Results for crystals that contain cobalt: bulk modulus, transverse speed of sound, maximum atomic spin moment and degree of spin polarisation near the Fermi level

The table below lists the bulk modulus, transverse speed of sound, maximum atomic spin moment and degree of spin polarisation near the Fermi level of 8 crystals that contain cobalt, calculated with PBEsol in Quantum ESPRESSO.

```
crystal                bulk modulus (GPa)  transverse speed of sound (km/s)  max. spin moment of an atom (μB)  degree of spin polarisation (%)
CoH (rock salt)                    237.75                              3.98                              1.19                             56.4
MnCo2Si (Heusler)                  246.15                              3.92                              2.84                             98.2
CoCu (P4/nmm)                      196.93                              2.94                              1.54                             60.6
Co3Au (Cu3Au type)                 212.53                              2.90                              1.78                             74.5
Co3PbN (Pm-3m)                     168.81                              2.53                              0.94                             21.3
HfCoSi (half-Heusler)              168.21                              2.33                              0.41                             26.8
CdCoO2 (P4/mmm)                    167.66                              2.25                              2.55                             98.7
MnCoS (half-Heusler)               163.69                              1.74                              3.13                             99.5
```

CoH tops the table for transverse speed of sound with 3.98 km/s, while MnCoS comes last with 1.74 km/s. As a rule, though not in every case, the bulk modulus is higher where the transverse speed of sound is higher. For CoH and MnCo2Si the pattern is reversed: CoH has the higher transverse speed of sound (3.98 km/s vs 3.92 km/s) but the lower bulk modulus (237.75 GPa vs 246.15 GPa).